Below are 16 crystals that contain phosphorus. Their density, effective electron mass and band gap come from calculations with PBEsol in VASP.

```
crystal      structure  density (g/cm³)  electron mass (mₑ)  band gap (eV)
In5SbP4            I-4              5.0               0.027            0.3
Al2Ga3Sb3P2         Cm              4.6               0.089            0.3
NaSrIn3P4        P-43m              3.9               0.052            0.3
AlIn4AsP4          R3m              4.6               0.056            0.5
AlGeP             P3m1              3.4               0.341            0.6
Ga4As3P            R3m              5.0               0.048            0.7
Li4Zn4AsP3       P-43m              4.0               0.289            0.9
AlGa4As3P2          Cm              4.5               0.077            1.2
Al5AsP3N          Imm2              2.9               0.268            1.2
Ga7As3P4            R3              4.7               0.075            1.2
Al3Ga3As5P          Cm              4.3               0.084            1.2
Al4GaAsP4          R3m              3.0               0.324            1.3
Al3In2AsP4         R3m              3.7               0.347            1.3
NaP2HO6            R32              4.1               0.295            1.9
CsSbP2O8           P-3              3.9               1.043            3.2
RbSn2P3O12         R-3              4.2               0.526            3.6
```

There is a trend in the table. Crystals with a larger effective electron mass tend to have a larger band gap. The trend does not hold for AlGeP and AlGa4As3P2. AlGeP has an effective electron mass of 0.341 mₑ and AlGa4As3P2 one of 0.077 mₑ. Still, the band gap of AlGeP is smaller: 0.6 eV against 1.2 eV. One more exception is Al2Ga3Sb3P2 compared with Ga4As3P. Its effective electron mass is larger, 0.089 mₑ against 0.048 mₑ. Its band gap is smaller, 0.3 eV against 0.7 eV. The mean band gap is 2.9 eV for the 3 crystals that contain oxygen. It is 0.8 eV for the other crystals. Band gaps from PBEsol are usually smaller than measured ones.